For 16 crystals of two elements, the degree of spin polarisation near the Fermi level, net spin moment per atom and density of states near the Fermi level were calculated with revTPSS using VASP 6.6.1, and the results are collected in the table below. Structural relaxation was carried out separately, with PBEsol, before the present calculations were run.

```
crystal,structure,degree of spin polarisation (%),net moment per atom (μB),DOS within 0.2 eV of the Fermi level (states/eV per atom)
Fe4N,Pm-3m,61,2.0,0.9
CoCu,NiAs type,56,0.8,0.7
CoRu3,Imm2,2,0.2,1.0
MnSb,NiAs type,18,1.5,0.6
CoNi,P4/nmm,75,1.2,1.2
Fe3Ni,Cu3Au type,6,1.8,1.3
MnFe,Cmme,53,1.5,1.3
CoCu,P3m1,38,0.8,0.5
LuNi5,P6/mmm,32,0.3,0.9
FePd,R-3m,67,1.6,0.8
NiPd,R-3m,73,0.5,1.3
CoCu,WC type,56,0.8,0.7
Fe2Ge,P6_3/mmc,39,1.3,0.9
Mn2Sb,P4/nmm,37,1.8,0.8
Fe3Ni,C2/m,44,2.1,0.9
VO2,P4_2/mnm,99,0.3,0.4
```

Of the crystals listed, Fe3Ni (C2/m) has the largest net spin moment per atom, at 2.1 μB, and CoRu3 the smallest net spin moment per atom, at 0.2 μB. There is no evident trend linking the density of states near the Fermi level to the net spin moment per atom across these entries. Among the crystals that contain iron, 6 in all, the mean net spin moment per atom comes to 1.7 μB, whereas the other entries give a mean of 0.8 μB.